### A table of maximum atomic spin moment, mean nearest-neighbour distance and band gap for sheets that contain chromium

What follows is a table of 8 sheets that contain chromium with their maximum atomic spin moment, mean nearest-neighbour distance and band gap, each value calculated with r2SCAN in the unnamed plane-wave code.

| crystal | max. spin moment of an atom (μB) | mean nearest-neighbour distance (Å) | band gap (eV) |
|---|---|---|---|
| CrOF | 2.43 | 1.95 | 2.054 |
| Cr4BrCl3O4 | 2.45 | 2.11 | 1.584 |
| CrIO | 2.48 | 2.22 | 0.901 |
| Cr4Br3ClO4 | 2.45 | 2.13 | 1.468 |
| Cr2BrClO2 | 2.45 | 2.12 | 1.532 |
| CrSe2 | 2.65 | 2.49 | 0.000 |
| CrBrO | 2.45 | 2.14 | 1.411 |
| CrClO | 2.45 | 2.09 | 1.642 |

If you rank the crystals by mean nearest-neighbour distance and then by band gap, the second ranking is the first one turned upside down. The largest band gap belongs to CrOF and the smallest band gap belongs to CrSe2, with values of 2.054 eV and 0.000 eV.